The change in volume per atom and distance to the site's neighbours listed here for 9 point defects in crystals that contain silicon are calculated values. We obtained them with PET-OMAD-S in UPET.

```
crystal,crystal structure,defect,change in volume (%),mean distance to neighbours (Å)
LaSi,Cmcm,6.25% Zr,-1.763,3.343
Hf3Co2Si3,Cmcm,16.7% Ti,-1.579,2.983
PtSi,Pnma,25% Pd,-0.521,2.658
ZrNbSi2,Pmc2_1,12.5% Sc,-0.125,2.690
TiSi,Pnma,6.25% Mg,1.025,2.661
PdPtSi2,Pmn2_1,25% Ga,1.300,2.622
SiB3,Imma,"Sn-doped, cell of 32 atoms",2.532,2.175
Si5Ge2SnC4,P3m1,"Bi-doped, cell of 36 atoms",3.656,2.476
NiSi2,fluorite,12.5% Bi,12.186,2.566
```

The largest change in volume per atom here is that of NiSi2 with 12.5% Bi, 12.186 %, and the smallest is that of LaSi with 6.25% Zr, −1.763 %. As a rule, the change in volume per atom is smaller where the distance to the site's neighbours is larger. This is a tendency, not a strict law. NiSi2 with 12.5% Bi and Sn-doped SiB3 are an example where the tendency fails: the distance to the site's neighbours of NiSi2 with 12.5% Bi is larger (2.566 Å against 2.175 Å), and still its change in volume per atom, 12.186 %, is larger than the 2.532 % found for Sn-doped SiB3.